## Calculated density of states near the Fermi level, degree of spin polarisation near the Fermi level and maximum atomic spin moment for crystals that contain titanium

Here we compare 6 crystals that contain titanium. We calculate their density of states near the Fermi level, degree of spin polarisation near the Fermi level and maximum atomic spin moment with PBE, using CP2K.

```
crystal             DOS within 0.2 eV of the Fermi level (states/eV per atom)  degree of spin polarisation (%)  max. spin moment of an atom (μB)
TiCr3N4 (Pm-3m)                                                         0.344                            27.54                               2.9
La2TiCoO6 (Fm-3m)                                                       0.462                            96.07                               2.6
TiCr2Ge6 (C222)                                                         0.383                            10.05                               1.8
TiFeAs (P-62m)                                                          0.526                             0.04                               1.6
TiNbAl4 (F222)                                                          1.014                            12.56                               0.5
LaTi2BiO6 (P4/mmm)                                                      0.574                            21.65                               0.3
```

We find the highest density of states near the Fermi level for TiNbAl4, at 1.014 states/eV per atom, and the lowest density of states near the Fermi level for TiCr3N4, at 0.344 states/eV per atom. The maximum atomic spin moment and the density of states near the Fermi level mostly move in opposite directions in this table. The tendency fails for La2TiCoO6 against TiCr2Ge6: the maximum atomic spin moment of La2TiCoO6 is larger (2.6 μB versus 1.8 μB), and still its density of states near the Fermi level is higher (0.462 states/eV per atom versus 0.383 states/eV per atom).